### Hafnium-doped crystals: substitution energy and density of states near the Fermi level

Values of substitution energy and density of states near the Fermi level are given for 8 hafnium-doped crystals. All were calculated with PBEsol in Quantum ESPRESSO.

| crystal | crystal structure | defect | substitution energy (eV) | DOS within 0.4 eV of the Fermi level (states/eV per atom) |
|---|---|---|---|---|
| V3Si | Pm-3n | Hf-doped, cell of 32 atoms | 1.1 | 1.22 |
| Ca3InO | Pm-3m | Hf-doped, cell of 35 atoms | 0.6 | 0.50 |
| Ti2PtIrSi4 | Pm | Hf-doped, cell of 32 atoms | 0.4 | 0.46 |
| TiTaMo2 | Heusler | Hf-doped, cell of 32 atoms | 0.3 | 1.07 |
| Ti3W3C5 | Cm | Hf-doped, cell of 33 atoms | 0.3 | 0.35 |
| ZrTaB4 | P6/mmm | Hf-doped, cell of 24 atoms | 0.1 | 0.23 |
| ZrAlNi | P-62m | Hf-doped, cell of 27 atoms | 0.0 | 0.56 |
| TiPd2 | I4/mmm | Hf-doped, cell of 27 atoms | -0.4 | 0.64 |

The substitution energy is highest for Hf-doped V3Si (1.1 eV) and lowest for Hf-doped TiPd2 (-0.4 eV). A relation between density of states near the Fermi level and substitution energy cannot be made out from these values.